# Computed formation energy, volume per atom and density of crystals of three elements

For 11 crystals of three elements, the formation energy, volume per atom and density were obtained from PBE+D3(BJ) calculations carried out in the unnamed plane-wave code, and the results are compiled below.

```
crystal           formation energy (eV/atom)  volume per atom (Å³)  density (g/cm³)
Ti3Se4S2 (P-3m1)                       −1.23                 19.72            4.899
Al2BiBr (Cm)                           −0.12                 28.19            5.049
Al3B5As8 (Pm)                           0.19                 16.19            4.708
Ga3Te2Se (Cm)                          −0.38                 27.96            5.377
MoSeS (Cm)                             −0.85                 18.53            6.182
Sn2SeS3 (C2/m)                         −0.50                 23.46            4.867
VAsSe4 (P-6m2)                         −0.25                 20.87            5.859
LiAsI4 (C2/m)                          −0.84                 32.28            5.054
PtTeS (Cm)                             −0.36                 21.25            9.242
ZrW3Se8 (P-6m2)                        −0.66                 20.83            8.469
W2S3O3 (Cmm2)                          −1.08                 22.45            4.733
```

For the crystals considered here, volume per atom and formation energy vary largely independently of each other. The upper end of the formation energy range is occupied by Al3B5As8 (0.19 eV/atom) and the lower end by Ti3Se4S2 (−1.23 eV/atom). When the crystals are divided according to whether they contain sulfur, mean formation energies of −0.80 eV/atom (for the 5 that do) and −0.34 eV/atom (for the others) are obtained.